## Table of distance to the site's neighbours and change in volume per atom for point defects in crystals that contain silicon

Calculations with optPBE-vdW in VASP yield the distance to the site's neighbours and change in volume per atom for 11 point defects in crystals that contain silicon. These values make up the table.

```json
[
  {"crystal": "SiO2", "crystal structure": "I-42d", "defect": "6.25% Fe", "mean distance to neighbours (Å)": 1.80, "change in volume (%)": 0.525},
  {"crystal": "MgCu2SiS4", "crystal structure": "Pmn2_1", "defect": "B-doped, cell of 32 atoms", "mean distance to neighbours (Å)": 1.96, "change in volume (%)": -2.348},
  {"crystal": "Si3N4", "crystal structure": "P31c", "defect": "Mg-doped, cell of 28 atoms", "mean distance to neighbours (Å)": 1.98, "change in volume (%)": 3.200},
  {"crystal": "CaSiO3", "crystal structure": "cubic perovskite", "defect": "Bi-doped, cell of 40 atoms", "mean distance to neighbours (Å)": 2.07, "change in volume (%)": 9.258},
  {"crystal": "SiS2", "crystal structure": "CdI2 type", "defect": "Fe-doped, cell of 27 atoms", "mean distance to neighbours (Å)": 2.32, "change in volume (%)": -0.620},
  {"crystal": "FeCo2Si", "crystal structure": "Heusler", "defect": "Sb-doped, cell of 32 atoms", "mean distance to neighbours (Å)": 2.56, "change in volume (%)": 2.612},
  {"crystal": "Ir3Si", "crystal structure": "I4/mcm", "defect": "25% Ge", "mean distance to neighbours (Å)": 2.58, "change in volume (%)": 1.046},
  {"crystal": "Si", "crystal structure": "Ia-3", "defect": "3.12% Bi", "mean distance to neighbours (Å)": 2.72, "change in volume (%)": 2.398},
  {"crystal": "PtSi", "crystal structure": "Pnma", "defect": "Ag-doped, cell of 32 atoms", "mean distance to neighbours (Å)": 2.78, "change in volume (%)": 0.601},
  {"crystal": "HfNi2Si2", "crystal structure": "I4/mmm", "defect": "Ta-doped, cell of 45 atoms", "mean distance to neighbours (Å)": 2.97, "change in volume (%)": -0.574},
  {"crystal": "ZrCo2Si2", "crystal structure": "I4/mmm", "defect": "Na-doped, cell of 25 atoms", "mean distance to neighbours (Å)": 3.00, "change in volume (%)": 0.985}
]
```

Of all crystals in the table, Na-doped ZrCo2Si2 has the largest distance to the site's neighbours, at 3.00 Å. The smallest distance to the site's neighbours belongs to SiO2 with 6.25% Fe, at 1.80 Å. The change in volume per atom and the distance to the site's neighbours show no clear relation in this table.